# Films that contain rhodium: density of states near the Fermi level and work function

The table below lists the density of states near the Fermi level and work function of 6 films that contain rhodium, calculated with optB88-vdW in CP2K. Before these calculations, the structures were relaxed with a different method, r2SCAN.

```
crystal        crystal structure    film  DOS within 0.2 eV of the Fermi level (states/eV per atom)  work function (eV)
RhPb2(101)                I4/mcm   8.8 Å                                                        0.6                4.12
NbRh(110)                 P4/mmm  10.0 Å                                                        1.0                4.55
RhSn(001)                  P2_13   5.1 Å                                                        0.6                4.61
TaAl5Rh4(110)             P4/mmm   8.3 Å                                                        0.5                4.87
Al2RhIr(110)              P4/mmm   8.4 Å                                                        0.4                5.26
RhRu2(001)                  C2/m  18.4 Å                                                        1.1                5.30
```

I see no clear relation between the work function and the density of states near the Fermi level in this table. Although the work function is almost identical for Al2RhIr(110) (5.26 eV) and RhRu2(001) (5.30 eV), the density of states near the Fermi level differs markedly: 0.4 states/eV per atom against 1.1 states/eV per atom.